For 6 crystals of space group P-31m that contain silicon, the mean nearest-neighbour distance and lattice parameter c were calculated with VASP at the r2SCAN level. The results are given in the table.

```
crystal      mean nearest-neighbour distance (Å)  c (Å)
Zr10AlGaSi6                                2.755   5.67
GaSiO3                                     1.804   6.09
W2Si                                       2.437   5.39
Zr10AlSi6Sn                                2.770   5.70
Mo2Si                                      2.410   5.32
Zr10SiSb6As                                2.837   5.88
```

The largest lattice parameter c in the table is found for GaSiO3 (6.09 Å), and the smallest for Mo2Si (5.32 Å). From the values obtained, no clear connection between the lattice parameter c and the mean nearest-neighbour distance is found.